## Defect formation energy, maximum shift of a host atom and maximum gap near the Fermi level for a set of carbon vacancies

This table gives defect formation energy, maximum shift of a host atom and maximum gap near the Fermi level for 6 carbon vacancies. None of these values are measured. They come from PBE calculations carried out in VASP 6.6.1.

| crystal | crystal structure | defect | defect formation energy (eV) | max. shift of a host atom (Å) | max. gap near the Fermi level (eV) |
|---|---|---|---|---|---|
| MgCO3 | R-3c | C vacancy, cell of 39 atoms | 10.0 | 0.047 | 3.17 |
| SiC | P3m1 | C vacancy (site 5 of 5), cell of 39 atoms | 3.5 | 0.050 | 0.80 |
| BC2N | Pmm2 | C vacancy (next to 2 B and 2 C), cell of 31 atoms | 5.4 | 0.116 | 0.54 |
| Si4SnC5 | R3m | C vacancy (site 4 of 5), cell of 29 atoms | 0.0 | 0.203 | 1.26 |
| SiC2 | P3m1 | C vacancy (site 1 of 4), −1.2% biaxial strain in the (0001) plane, cell of 23 atoms | 1.8 | 0.333 | 0.34 |
| VSbC2 | R3m | C vacancy (4-fold site), cell of 27 atoms | -0.5 | 0.605 | 0.25 |

Of all the crystals listed, the C vacancy in MgCO3 has the highest defect formation energy, at 10.0 eV. The lowest value belongs to the C vacancy in VSbC2, at -0.5 eV. The maximum shift of a host atom and the defect formation energy tend to move in opposite directions here: a larger maximum shift of a host atom usually comes with a lower defect formation energy. The trend does not hold for the C vacancy in BC2N and the C vacancy in SiC. The maximum shift of a host atom is 0.116 Å for the C vacancy in BC2N and 0.050 Å for the C vacancy in SiC, while the defect formation energy is 5.4 eV and 3.5 eV respectively, so the defect formation energy of the C vacancy in BC2N is higher. For the defects, two points apply: they are neutral, and their energies are for atoms exchanged with the pure elements.